The following table gives density of states near the Fermi level and change in volume per atom for 12 point defects in crystals that contain oxygen. The values were obtained from r2SCAN calculations performed with the unnamed code.

| crystal | crystal structure | defect | DOS within 0.4 eV of the Fermi level (states/eV per atom) | change in volume (%) |
|---|---|---|---|---|
| Ba2ZrRuO6 | P4/mmm | Cs-doped, cell of 40 atoms | 0.194 | 0.5 |
| VO2 | P4_2/mnm | S-doped, cell of 24 atoms | 0.228 | 13.1 |
| Cu4O3 | I4_1/amd | P-doped, cell of 28 atoms | 0.241 | 4.9 |
| LaCuO3 | R-3c | Cl-doped, cell of 40 atoms | 0.264 | 3.6 |
| SrRuO3 | Imma | N-doped, cell of 30 atoms | 0.293 | 0.0 |
| Sr2Ti2Sb2OF2 | I4/mmm | Sn-doped, cell of 36 atoms | 0.334 | 0.3 |
| IrO2 | P4_2/mnm | Nb-doped, cell of 24 atoms | 0.399 | 1.8 |
| LiTi2O4 | spinel | 6.25% Cl | 0.399 | 3.8 |
| BaMoO3 | cubic perovskite | La-doped, cell of 40 atoms | 0.405 | -0.4 |
| NbO | Pm-3m | 8.33% W | 0.413 | -0.7 |
| Sr2RuO4 | I4/mmm | 25% Cl | 0.421 | 35.1 |
| BaRuO3 | P6_3/mmc | Se-doped, cell of 30 atoms | 0.689 | 5.3 |

The change in volume per atom ranges from -0.7 % for NbO with 8.33% W to 35.1 % for Sr2RuO4 with 25% Cl. For these crystals, density of states near the Fermi level and change in volume per atom vary largely independently of one another.